# Data set on tin-doped crystals, with distance to the site's neighbours, maximum gap near the Fermi level and substitution energy

This entry records distance to the site's neighbours, maximum gap near the Fermi level and substitution energy of 13 tin-doped crystals. The values were calculated with HSE06, using the unnamed plane-wave code.

| crystal | crystal structure | defect | mean distance to neighbours (Å) | max. gap near the Fermi level (eV) | substitution energy (eV) |
|---|---|---|---|---|---|
| SiGe9 | I-4 | Sn-doped, cell of 40 atoms | 2.5935 | 0.79 | 0.26 |
| ZnGeSb2 | I-42d | Sn-doped, cell of 32 atoms | 2.6435 | 0.29 | 0.82 |
| SiS2 | I-42d | Sn-doped, cell of 48 atoms | 2.3970 | 3.95 | 1.03 |
| Ga4CdSb4Se | R3m | Sn-doped, cell of 30 atoms | 2.6379 | 0.36 | 1.11 |
| Sc2Ge2O7 | C2/m | Sn-doped, cell of 33 atoms | 1.9322 | 5.89 | 1.25 |
| ZnTe | zinc blende | Sn-doped, cell of 32 atoms | 3.0287 | 1.16 | 1.97 |
| ZnSe | wurtzite | Sn-doped, cell of 36 atoms | 2.8326 | 1.23 | 2.25 |
| ZnS | P6_3mc | Sn-doped, cell of 32 atoms | 2.6947 | 1.55 | 2.78 |
| SiC | R3m | Sn-doped, cell of 40 atoms | 2.0671 | 2.68 | 3.29 |
| ZnSiN2 | Pna2_1 | Sn-doped, cell of 32 atoms | 2.0061 | 4.28 | 4.29 |
| Si2CN4 | Aea2 | Sn-doped, cell of 28 atoms | 1.8666 | 3.28 | 4.31 |
| SiN2 | Pa-3 | Sn-doped, cell of 48 atoms | 2.0642 | 6.33 | 5.13 |
| CaAl2O4 | P2_1/m | Sn-doped, cell of 28 atoms | 2.1563 | 3.64 | 6.87 |

Where the distance to the site's neighbours was larger, the maximum gap near the Fermi level was mostly smaller. The comparison of Sn-doped ZnTe with Sn-doped ZnGeSb2 ran the other way. With 3.0287 Å against 2.6435 Å, Sn-doped ZnTe had the larger distance to the site's neighbours, yet its maximum gap near the Fermi level of 1.16 eV was larger than the 0.29 eV of Sn-doped ZnGeSb2. A further case was recorded for Sn-doped ZnSe and Sn-doped Ga4CdSb4Se. Of the two, Sn-doped ZnSe had the larger distance to the site's neighbours, at 2.8326 Å against 2.6379 Å. Its maximum gap near the Fermi level, however, was larger: 1.23 eV for Sn-doped ZnSe against 0.36 eV for Sn-doped Ga4CdSb4Se. The 3 crystals that contain nitrogen had a mean distance to the site's neighbours of 1.9790 Å, the others one of 2.4983 Å.